The following table contains calculated density of states near the Fermi level and surface energy for 18 films that contain barium. The calculations were done with r2SCAN in GPAW.

```
crystal,crystal structure,film,DOS within 0.2 eV of the Fermi level (states/eV per atom),surface energy (J/m²)
BaCu2As2(101),I4/mmm,11.8 Å,0.46,0.662
BaAgF6(11-20),R-3m,11.3 Å,0.43,0.178
BaMgSi(100),P4/nmm,11.5 Å,0.18,0.851
BaMg2Ge2(100),I4/mmm,4.6 Å,0.30,0.810
BaPb3(0001),R-3m,5.7 Å,0.48,0.338
BaAu2Sn2(100),P4/nmm,9.5 Å,0.52,0.652
Ba2IrO4(001),I4/mmm,13.2 Å,0.52,0.479
BaPtGe(001),P2_13,10.1 Å,0.50,0.960
BaPdAs(11-20),P-6m2,10.8 Å,0.74,0.848
BaSi2(11-20),CdI2 type,10.1 Å,0.28,0.465
BaMg2(10-10),P6_3/mmc,17.0 Å,0.85,0.478
BaN2(010),C2/c,8.7 Å,0.53,0.669
BaRu2O6(11-20),P-31m,10.6 Å,0.49,0.536
Ba2N(10-11),R-3m,16.8 Å,0.49,0.302
BaAlSi(11-20),P-6m2,8.6 Å,0.55,0.868
BaIr2B2(101),I4/mmm,11.1 Å,0.44,1.488
BaRh2As2(101),I4/mmm,3.8 Å,1.09,0.963
Ba2Bi(100),I4/mmm,5.2 Å,1.36,0.322
```

The density of states near the Fermi level and the surface energy do not appear to be related in any clear way here. The lowest density of states near the Fermi level in this set is that of BaMgSi(100) (0.18 states/eV per atom), and the highest is that of Ba2Bi(100) (1.36 states/eV per atom).